Below you find the Debye temperature, elastic constant C12 and shear modulus of 8 crystals that contain aluminium. None of these values were measured. They were calculated with CHGNet 0.3.0 in the chgnet package.

```
crystal,structure,elastic Debye temperature (K),C12 (GPa),shear modulus (GPa)
AlP,zinc blende,221,89.77,7.4
GaAlAs2,P-4m2,182,47.08,10.4
La2ScAlO6,P4/mmm,508,138.91,74.4
AlAs,zinc blende,150,54.82,5.8
ZnAl2O4,spinel,613,155.46,68.6
DyAl2,cubic Laves,174,70.25,11.7
AlIr,CsCl type,296,194.93,58.8
CdAl2O4,spinel,496,152.15,54.2
```

The elastic constant C12 is highest for AlIr. Its value is 194.93 GPa. The elastic constant C12 is lowest for GaAlAs2. Its value is 47.08 GPa. The elastic constant C12 and the Debye temperature tend to move together. Where the elastic constant C12 is higher, the Debye temperature is usually higher too. A few crystals may not follow this.

Be careful with this trend. For AlIr, the elastic constant C12 is 194.93 GPa and the Debye temperature is 296 K. For La2ScAlO6, the elastic constant C12 is 138.91 GPa and the Debye temperature is 508 K. Here the higher elastic constant C12 comes with a Debye temperature that is lower. The table contains 3 crystals that contain oxygen. For these, the mean elastic constant C12 comes to 148.84 GPa. For all others it comes to 91.37 GPa.